Density and volume per atom of crystals of three elements

The workflow computed density and volume per atom for 13 crystals of three elements. It used PET-OMat-S as the method and UPET 0.3.1 as the program. The results are collected in the following table. Mean atomic masses are taken from the chemical formulas. They are not outputs of the calculations.

```
crystal	structure	mean atomic mass (u)	density (g/cm³)	volume per atom (Å³)
Hg2AsF	P-6m2	123.8	8.331	24.7
NbMoO5	Amm2	38.4	4.526	14.1
Ni2RuSi6	I4/mmm	43.0	5.121	13.9
MoSiC2	P3m1	37.0	5.309	11.6
TiSiO4	P2_1/c	23.3	4.167	9.3
SnPS3	P2_1/c	49.2	3.372	24.2
CoNi2Pt	P2/m	92.8	12.632	12.2
CuAg11Sn4	Amm2	107.8	9.382	19.1
AgBiSe2	I4_1/amd	118.7	7.751	25.4
LiIn2Ru	Heusler	84.4	8.068	17.4
LuSbAs	C2	123.9	8.542	24.1
InPdSn	P3m1	113.3	8.482	22.2
Fe2CoPd	P4/mmm	69.3	9.073	12.7
```

Sorting by volume per atom gives a rough picture of the mean atomic mass. Crystals with a larger volume per atom mostly also have a higher mean atomic mass. Compare NbMoO5 with CoNi2Pt. The volume per atom is 14.1 Å³ for NbMoO5 and 12.2 Å³ for CoNi2Pt, so it is larger for NbMoO5. The mean atomic mass is 38.4 u for NbMoO5 and 92.8 u for CoNi2Pt, which is lower for NbMoO5. The comparison of SnPS3 with CuAg11Sn4 gives another exception. SnPS3 reaches the larger volume per atom of the two, with 24.2 Å³ for SnPS3 and 19.1 Å³ for CuAg11Sn4. For mean atomic mass, the value of SnPS3 is lower, with 49.2 u for SnPS3 and 107.8 u for CuAg11Sn4. For SnPS3 the volume per atom is 24.2 Å³, and for LuSbAs it is 24.1 Å³. These are close. The mean atomic mass is 49.2 u and 123.9 u, which is a clear difference.